This table lists 9 crystals of space group P4/m with their lattice parameter a, density of states near the Fermi level, maximum atomic spin moment and degree of spin polarisation near the Fermi level. All values were calculated with PBE in VASP 6.6.1.

| crystal | a (Å) | DOS within 0.2 eV of the Fermi level (states/eV per atom) | max. spin moment of an atom (μB) | degree of spin polarisation (%) |
|---|---|---|---|---|
| MnFeW4B4 | 5.769 | 0.415 | 1.820 | 19 |
| MnFeMo4B4 | 5.776 | 0.455 | 1.923 | 18 |
| Al5Co4Ni | 6.406 | 0.557 | 0.261 | 27 |
| FeCoMo4B4 | 5.727 | 0.565 | 1.837 | 19 |
| MnCr4FeB4 | 5.494 | 0.785 | 1.554 | 14 |
| Fe5CoRh4 | 6.636 | 0.962 | 3.144 | 76 |
| Fe5CuRh4 | 6.651 | 1.003 | 3.143 | 77 |
| Fe5Rh4Ir | 6.725 | 1.043 | 3.191 | 74 |
| Fe5NiRh4 | 6.589 | 1.149 | 3.156 | 80 |

Across the table, a higher density of states near the Fermi level is mostly found in crystals whose maximum atomic spin moment is larger. Not every pair follows this. MnFeMo4B4 has a larger maximum atomic spin moment than MnCr4FeB4, 1.923 μB against 1.554 μB, yet its density of states near the Fermi level is lower: 0.455 states/eV per atom against 0.785 states/eV per atom.